**A computational survey of change in volume per atom and distance to the site's neighbours in point defects in crystals that contain oxygen**

Calculated values of the change in volume per atom and distance to the site's neighbours are presented for 11 point defects in crystals that contain oxygen. The calculations were carried out with UPET 0.3.1 at the PET-OMat-S level.

| crystal | crystal structure | defect | change in volume (%) | mean distance to neighbours (Å) |
|---|---|---|---|---|
| Ba2ZrO4 | I4/mmm | As-doped, cell of 35 atoms | 5.8 | 2.5909 |
| NiO | rock salt | 12.5% Au | 5.4 | 2.2922 |
| MgFe2SnO6 | R3 | Bi-doped, cell of 40 atoms | 3.4 | 2.3356 |
| Sr3AlO4F | I4/mcm | Ca-doped, cell of 36 atoms | 1.8 | 2.8585 |
| Ir3WO8 | Immm | Ta-doped, cell of 24 atoms | 1.4 | 2.0066 |
| FeRuBi2O6 | R3 | Cd-doped, cell of 40 atoms | 1.2 | 2.3079 |
| ReW2O9 | P-3m1 | 16.7% Ta | 0.5 | 1.9731 |
| Ti2O | CdI2 type | 25% V | 0.5 | 2.1470 |
| ZnO | P4_2/mnm | N-doped, +3% biaxial strain in the (001) plane, cell of 32 atoms | 0.3 | 1.9588 |
| ZnSnO3 | R32 | Mg-doped, cell of 40 atoms | -0.2 | 2.1437 |
| MgBi2O6 | P4_2/mnm | 12.5% As | -3.3 | 1.9184 |

Across the table, the change in volume per atom spans from -3.3 % in MgBi2O6 with 12.5% As up to 5.8 % in As-doped Ba2ZrO4. On the whole, the data show a positive tendency, with a larger distance to the site's neighbours mostly found alongside a larger change in volume per atom. NiO with 12.5% Au and Ca-doped Sr3AlO4F run counter to this tendency. The change in volume per atom of NiO with 12.5% Au (5.4 %) exceeds that of Ca-doped Sr3AlO4F (1.8 %), whereas the distance to the site's neighbours of NiO with 12.5% Au (2.2922 Å) is smaller than that of Ca-doped Sr3AlO4F (2.8585 Å).